Calculated work function and surface energy of films with (110) faces

The table below lists 15 films with (110) faces with their work function and surface energy. All values were calculated with PBEsol in GPAW 26.7.0.

```
crystal        crystal structure    film  work function (eV)  surface energy (J/m²)
GaFe3(110)                 Fm-3m   6.0 Å                4.81                   2.25
Ni2SiGe(110)                Pmm2   4.5 Å                4.87                   1.05
Li7Sn2(110)                 Cmmm  11.9 Å                3.78                   1.09
Ti2N(110)               I4_1/amd   5.8 Å                3.33                   2.99
FeCo2Pt3(110)             P4/mmm   3.8 Å                5.21                   2.47
LiAg(110)              CsCl type   8.8 Å                3.49                   0.73
LiBeCuIr(110)              F-43m   3.9 Å                3.86                   1.38
W(110)                       bcc  13.4 Å                4.94                   3.54
TaAs(110)                 I4_1md   7.3 Å                4.32                   2.20
NiGe(110)                   Pnma   7.2 Å                4.53                   1.81
HfCo2Si(110)              P4/mmm   5.9 Å                4.14                   1.87
TaNbC2(110)               P4/mmm   8.9 Å                3.60                   1.79
AlNi2Cu(110)                Pmm2   8.3 Å                4.85                   1.65
TaNbP2(110)                 Pmm2   3.5 Å                4.34                   2.47
CdSe(110)              rock salt   9.9 Å                4.92                   0.60
```

Knowing the work function of one of these crystals tells you little about its surface energy.